This brief covers 6 crystals that contain calcium. The minimum direct gaps in the table come from my PBE calculations in FLEUR MaX-R8.1. The geometries come from an earlier relaxation with PBEsol. The column for mean atomic mass is derived from each formula, not computed.

| crystal | structure | mean atomic mass (u) | minimum direct gap (eV) |
|---|---|---|---|
| CaMgF4 | P4/mmm | 23.40 | 6.48 |
| Ca2NF | P-3m1 | 28.29 | 1.78 |
| Ca6SbPN2 | P4/mmm | 42.12 | 0.54 |
| CaTi2PbO6 | P4/mmm | 43.90 | 1.60 |
| Ca3BiN | Pm-3m | 68.64 | 0.34 |
| Ca3BiP | Pm-3m | 72.04 | 0.17 |

The largest minimum direct gap in the table belongs to CaMgF4, at 6.48 eV, and the smallest to Ca3BiP, at 0.17 eV. Crystals with a higher mean atomic mass mostly have a smaller minimum direct gap, though not in every case. CaTi2PbO6 and Ca6SbPN2 do not fit the tendency. With 43.90 u against 42.12 u, CaTi2PbO6 has the higher mean atomic mass, while its minimum direct gap of 1.60 eV is larger than the 0.54 eV of Ca6SbPN2.